We calculated the density and volume per atom for 11 crystals of two elements with PET-OMAD-S in UPET 0.3.1. The results are given in the table. Only the mean atomic mass was independent of the calculations, being fixed by the formula of each crystal.

```
crystal	density (g/cm³)	mean atomic mass (u)	volume per atom (Å³)
InBi (zinc blende)	7.1	161.90	37.90
LaSb (rock salt)	6.3	130.34	34.14
ZrSb (rock salt)	7.3	106.49	24.07
AlAs (R-3m)	3.6	50.95	23.80
YGa (Cmcm)	5.7	79.31	23.13
Mg3Au (P6_3/mmc)	5.6	67.47	19.84
ZrTi3 (Cu3Au type)	5.4	58.71	18.05
Al4Ag (I4/mmm)	4.4	43.16	16.16
NiGe (Pnma)	8.3	65.66	13.10
CaN2 (I4/mmm)	3.1	22.70	12.35
CdH2 (fluorite)	6.2	38.14	10.24
```

When the crystals were compared by density and by mean atomic mass, a higher density was mostly matched by a higher mean atomic mass. Comparing NiGe with LaSb gave a counterexample. The density of NiGe, 8.3 g/cm³, was higher than that of LaSb, 6.3 g/cm³, whereas its mean atomic mass, 65.66 u, was lower than the 130.34 u found for LaSb.

We found LaSb to be less dense than NiGe even though its atoms were heavier. Its volume per atom was 34.14 Å³, compared with 13.10 Å³ for NiGe. Because density is the mean atomic mass divided by this volume, the larger volume of LaSb accounted for the result. The crystals LaSb and CdH2 had nearly the same density, 6.3 g/cm³ and 6.2 g/cm³, but clearly different mean atomic masses, 130.34 u and 38.14 u. Reading down the column, we found the highest density for NiGe (8.3 g/cm³) and the lowest density for CaN2 (3.1 g/cm³).